**Maximum zone-centre phonon frequency without LO shift, band gap and density of crystals that contain zinc**

The table below lists maximum zone-centre phonon frequency without LO shift, band gap and density for 13 crystals that contain zinc, calculated with PBEsol in GPAW. The average atomic mass column is taken from the chemical formula, not computed.

| crystal | max. phonon at Γ, no LO shift (cm⁻¹) | band gap (eV) | density (g/cm³) | mean atomic mass (u) |
|---|---|---|---|---|
| ZnCoF4 (Cmmm) | 505 | 0.3 | 4.8 | 33.4 |
| Zn3SnO4 (P3m1) | 538 | 0.0 | 6.0 | 47.4 |
| ZnPb2SeS2 (P3m1) | 240 | 0.0 | 7.5 | 103.8 |
| Zn3CdSe4 (Amm2) | 229 | 1.0 | 5.2 | 78.1 |
| Zn6TeSe3S2 (P3m1) | 325 | 0.3 | 5.1 | 68.4 |
| MgZnSe2 (P3m1) | 292 | 1.6 | 4.2 | 61.9 |
| ZnAuAs (half-Heusler) | 108 | 0.0 | 9.8 | 112.4 |
| Mg2ZnO3 (P-3m1) | 613 | 3.1 | 4.7 | 27.0 |
| Zn2HgTeS2 (P3m1) | 308 | 0.0 | 6.1 | 87.2 |
| ZnAlSbTe (R3m) | 320 | 1.1 | 5.0 | 85.4 |
| MgZnCdSe3 (P3m1) | 299 | 1.0 | 4.8 | 73.2 |
| ZnHg (WC type) | 162 | 0.0 | 11.7 | 133.0 |
| Zn2AgAu (Heusler) | 156 | 0.0 | 11.9 | 108.9 |

As maximum zone-centre phonon frequency without LO shift goes up, mean atomic mass mostly goes down: entries with a higher maximum zone-centre phonon frequency without LO shift usually show a lower mean atomic mass. ZnAlSbTe and MgZnSe2 do not fit the tendency. The maximum zone-centre phonon frequency without LO shift of ZnAlSbTe is higher (320 cm⁻¹ against 292 cm⁻¹), while its mean atomic mass is higher (85.4 u against 61.9 u). Of all entries, Mg2ZnO3 has the highest maximum zone-centre phonon frequency without LO shift, at 613 cm⁻¹. ZnAuAs has the lowest, at 108 cm⁻¹.